# Distance to the site's neighbours and change in volume per atom of point defects in crystals that contain aluminium

The following table gives the distance to the site's neighbours and change in volume per atom for 11 point defects in crystals that contain aluminium. Every entry is the result of a PBE calculation performed with the unnamed code.

| crystal | crystal structure | defect | mean distance to neighbours (Å) | change in volume (%) |
|---|---|---|---|---|
| AlInBiP | Pm | Ge-doped, cell of 32 atoms | 2.61 | -2.0 |
| Al2GaN3 | Cm | Si-doped, cell of 36 atoms | 1.79 | 0.0 |
| AlCo | CsCl type | 12.5% Zn | 2.48 | 0.2 |
| Cr4AlCuTe8 | F-43m | Cl-doped, cell of 28 atoms | 2.94 | 0.3 |
| YAlInN3 | P3m1 | Ti-doped, cell of 54 atoms | 2.21 | 0.3 |
| AlGaIn2Sb4 | Cm | Ge-doped, cell of 32 atoms | 2.76 | 0.7 |
| AlNi | R-3m | Au-doped, +1.6% biaxial strain in the (0001) plane, cell of 32 atoms | 2.72 | 1.1 |
| Al3Ga2 | C2/m | In-doped, cell of 30 atoms | 3.00 | 1.9 |
| KEuAl2Au2 | Cm | 25% Li | 2.74 | 2.2 |
| GaAlN2 | P3m1 | Sn-doped, cell of 32 atoms | 2.13 | 3.7 |
| MnAl2O4 | spinel | Pb-doped, cell of 28 atoms | 2.30 | 5.8 |

The largest change in volume per atom in the table belongs to Pb-doped MnAl2O4 and the smallest to Ge-doped AlInBiP. I can see no clear relation between change in volume per atom and distance to the site's neighbours in this table. The mean change in volume per atom is -0.3 % for the 3 crystals that contain indium and 1.9 % for all the others.